Data on distance to the site's neighbours and change in volume per atom for point defects in crystals that contain iridium

For 13 point defects in crystals that contain iridium, the table reports distance to the site's neighbours and change in volume per atom. All entries come from r2SCAN calculations run in VASP 6.6.1.

| crystal | crystal structure | defect | mean distance to neighbours (Å) | change in volume (%) |
|---|---|---|---|---|
| LuIr | CsCl type | 25% Sc | 2.8693 | −2.589 |
| V3Ir | Pm-3n | 12.5% Ni | 2.6380 | −0.791 |
| LaIrGe3 | I4mm | 6.67% Si | 2.5395 | −0.609 |
| GaIr | CsCl type | Cu-doped, cell of 32 atoms | 2.5747 | −0.419 |
| Ir5Ru3 | Amm2 | 8.33% Cu | 2.7087 | −0.333 |
| HfIr3 | Cu3Au type | Sc-doped, cell of 32 atoms | 2.7887 | −0.156 |
| LaIr3B2 | P6/mmm | 25% Ba | 3.2195 | 0.254 |
| Nb3Ir | Pm-3n | 25% Pt | 2.8975 | 0.365 |
| BaIr2P2 | I4/mmm | 10% As | 2.4994 | 0.652 |
| Ir | fcc | Ta-doped, cell of 27 atoms | 2.7093 | 0.709 |
| Ir2Si3 | P-3m1 | Ge-doped, cell of 30 atoms | 2.5510 | 0.773 |
| Pt3IrSi4 | Pm | 16.7% Ag | 2.6926 | 1.202 |
| BaIr2B2 | I4/mmm | Cl-doped, cell of 25 atoms | 2.8570 | 4.267 |

Among all entries, LaIr3B2 with 25% Ba shows the largest distance to the site's neighbours (3.2195 Å) and BaIr2P2 with 10% As the smallest (2.4994 Å). Sorted by change in volume per atom, the crystals fall in no recognizable order of distance to the site's neighbours.